For 6 crystals of space group Fm-3m, the density, lattice parameter a and band gap were calculated with HSEsol in the unnamed code. The results are listed in the table below. The mean atomic mass follows from the formula of each crystal and therefore does not depend on the calculations.

| crystal | density (g/cm³) | a (Å) | band gap (eV) | mean atomic mass (u) |
|---|---|---|---|---|
| Ca2ScRuO6 | 4.5 | 7.8116 | 1.64 | 32 |
| Sr2ScRuO6 | 5.6 | 7.8987 | 1.69 | 42 |
| Ba2ScRuO6 | 6.6 | 8.0413 | 1.73 | 52 |
| Zn2Ni6C | 8.9 | 7.1634 | 0.00 | 55 |
| Ni6Cu2C | 9.1 | 7.1102 | 0.00 | 55 |
| In2Ni6C | 9.6 | 7.4409 | 0.00 | 66 |

Of the crystals listed, Ba2ScRuO6 has the largest lattice parameter a, 8.0413 Å, and Ni6Cu2C has the smallest, 7.1102 Å. Sorted by lattice parameter a, the crystals fall roughly into the same order by band gap. A larger lattice parameter a usually comes with a larger band gap. The lattice parameter a increases at each step of the series Ca2ScRuO6 7.8116 Å, Sr2ScRuO6 7.8987 Å, Ba2ScRuO6 8.0413 Å, in which only one element changes, moving down a group of the periodic table.

Such calculations leave open whether all these crystals can be made. Several of them exist only on paper.